Using VASP with PBE, Young's modulus and maximum zone-centre phonon frequency without LO shift were computed for 11 crystals of space group P-43m, and these values make up the table below.

```json
[
  {"crystal": "Na3CuCl4", "Young's modulus (GPa)": 11.95, "max. phonon at Γ, no LO shift (cm⁻¹)": 207},
  {"crystal": "NbAu3Se4", "Young's modulus (GPa)": 42.22, "max. phonon at Γ, no LO shift (cm⁻¹)": 258},
  {"crystal": "Al3InSb4", "Young's modulus (GPa)": 66.25, "max. phonon at Γ, no LO shift (cm⁻¹)": 311},
  {"crystal": "Ga4As3P", "Young's modulus (GPa)": 105.90, "max. phonon at Γ, no LO shift (cm⁻¹)": 322},
  {"crystal": "Al4Sb3As", "Young's modulus (GPa)": 77.56, "max. phonon at Γ, no LO shift (cm⁻¹)": 342},
  {"crystal": "Al3InAs4", "Young's modulus (GPa)": 89.39, "max. phonon at Γ, no LO shift (cm⁻¹)": 351},
  {"crystal": "Al3InP4", "Young's modulus (GPa)": 107.28, "max. phonon at Γ, no LO shift (cm⁻¹)": 413},
  {"crystal": "GeSn4C3", "Young's modulus (GPa)": 135.68, "max. phonon at Γ, no LO shift (cm⁻¹)": 499},
  {"crystal": "Al3BAs4", "Young's modulus (GPa)": 120.77, "max. phonon at Γ, no LO shift (cm⁻¹)": 509},
  {"crystal": "Al3InN4", "Young's modulus (GPa)": 244.40, "max. phonon at Γ, no LO shift (cm⁻¹)": 664},
  {"crystal": "Si3C5", "Young's modulus (GPa)": 498.86, "max. phonon at Γ, no LO shift (cm⁻¹)": 882}
]
```

As a rule, though not without exceptions, a higher Young's modulus goes together with a higher maximum zone-centre phonon frequency without LO shift in this table. Against the tendency, Ga4As3P combines a higher Young's modulus than Al4Sb3As (105.90 GPa against 77.56 GPa) with a maximum zone-centre phonon frequency without LO shift that is lower (322 cm⁻¹ against 342 cm⁻¹). Reading down the column, Si3C5 has the highest maximum zone-centre phonon frequency without LO shift, 882 cm⁻¹, and Na3CuCl4 the lowest, 207 cm⁻¹.